The calculations used MACE-MPA-0 as implemented in MACE 0.3.16. They were carried out for 11 crystals of three elements. The table gives the resulting elastic constant C12 and shear modulus. Unlike the other columns, the mean atomic mass is fixed by the formula.

```
crystal    structure  mean atomic mass (u)  C12 (GPa)  shear modulus (GPa)
Li2CS3      P6_3/mcm                  20.3      39.39                 21.7
Ca3AlN3       P4/mmm                  27.0      36.67                 40.7
Mg2Cu3O5       I-4m2                  31.9      84.43                 24.9
Zr3HfO8         R-3m                  48.3     148.51                 86.9
V2InN       P6_3/mmc                  57.7      51.87                 51.4
NbAlFe2      Heusler                  57.9     160.13                127.9
RuPbO4       P-42_1m                  62.0      99.93                 30.3
Ti2Co7Mo4        R3m                  68.6     152.12                 78.8
LuTaO4         I-4m2                  70.0      96.85                 48.6
InFeCo2       P4/mmm                  72.1     110.77                 73.4
Sn3Te2S       I4/mmm                 107.2      42.39                 19.8
```

The highest shear modulus in the table belongs to NbAlFe2, with 127.9 GPa. The lowest belongs to Sn3Te2S, with 19.8 GPa. In most pairs of crystals, the one with the higher elastic constant C12 also has the higher shear modulus. RuPbO4 does not fit this pattern when set beside V2InN. Its elastic constant C12 is higher, 99.93 GPa against 51.87 GPa. Its shear modulus is lower, 30.3 GPa against 51.4 GPa. The tendency also fails for Mg2Cu3O5 relative to Ca3AlN3. Here Mg2Cu3O5 is the crystal with the higher elastic constant C12, 84.43 GPa as opposed to 36.67 GPa. Its shear modulus, however, is lower than that of Ca3AlN3, with 24.9 GPa as opposed to 40.7 GPa.